Below are 10 point defects in crystals that contain lithium. For each one, unnamed-code calculations at the r2SCAN level give the gap between filled and empty levels and maximum atomic spin moment shown. All calculations use geometries relaxed beforehand with PBE.

| crystal | crystal structure | defect | gap between filled and empty levels (eV) | max. spin moment of an atom (μB) |
|---|---|---|---|---|
| Li2MgMn3O8 | R-3m | Li vacancy, cell of 55 atoms | 0.000 | 2.572 |
| Li2PNO6 | R32 | 25% Pt | 0.000 | 0.955 |
| LiF | rock salt | F vacancy, cell of 53 atoms | 1.734 | 0.016 |
| Li2TiF6 | P4_2/mnm | F vacancy (site 2 of 2), cell of 35 atoms | 0.000 | 0.342 |
| LiAgCl2 | Pmn2_1 | H interstitial, +0.5% biaxial strain in the (001) plane, cell of 33 atoms | 0.485 | 0.171 |
| NaLiNbSbO6 | R3 | Ti-doped, cell of 40 atoms | 0.000 | 0.083 |
| Li2TaNbO6 | R3 | Hg-doped, cell of 40 atoms | 0.000 | 0.097 |
| Na4Li2MnCl8 | I4/mmm | Li-on-Na antisite, cell of 30 atoms | 3.739 | 4.466 |
| Na2LiRh3O6 | C2/m | F-doped, cell of 36 atoms | 0.660 | 0.479 |
| LiCoO2 | R-3m | Co-on-Li antisite, +2% biaxial strain in the (0001) plane, cell of 28 atoms | 0.000 | 2.973 |

This set of crystals shows no clear link between maximum atomic spin moment and gap between filled and empty levels. The maximum atomic spin moment ranges from 0.016 μB for the F vacancy in LiF up to 4.466 μB for the Li-on-Na antisite in Na4Li2MnCl8.